The table below lists the minimum optical phonon frequency, transverse speed of sound and elastic constant C11 of 14 crystals of three elements, as calculated with r2SCAN in the unnamed code.

```
crystal      structure  min. optical phonon at Γ (cm⁻¹)  transverse speed of sound (km/s)  C11 (GPa)
AgPdSn2          P-3m1                            84.76                             1.602      103.7
Ta4NbP5          P-6m2                            83.40                             3.541      297.6
Al2CoCu        Heusler                           165.41                             3.517      210.6
Zr2BC            P-3m1                           209.08                             4.214      310.3
Ga5InAs6          P3m1                            35.54                             2.823      129.7
ZrPtSi    half-Heusler                           209.63                             2.754      241.4
ZrTaAl2         P4/mmm                           103.57                             3.039      258.5
NbAlCo2         P4/mmm                           167.22                             3.613      333.5
Ti2AsC            R-3m                           194.64                             3.923      269.4
HfPtSi    half-Heusler                           183.50                             2.473      246.9
TaW2Mo            P4mm                           119.47                             2.761      482.8
Ta3WC2            P3m1                            72.99                             3.146      508.7
ThCs2F6          P-62m                            41.56                             1.770       66.9
YGaN2           P4/mmm                          -282.50                             4.304      336.1
```

No clear connection between the transverse speed of sound and the minimum optical phonon frequency can be seen among these crystals. Of the crystals listed, ZrPtSi has the highest minimum optical phonon frequency, 209.63 cm⁻¹, and YGaN2 the lowest, -282.50 cm⁻¹. Where the table gives a negative phonon frequency, the frequency is in fact imaginary, and the structure as given is therefore not stable.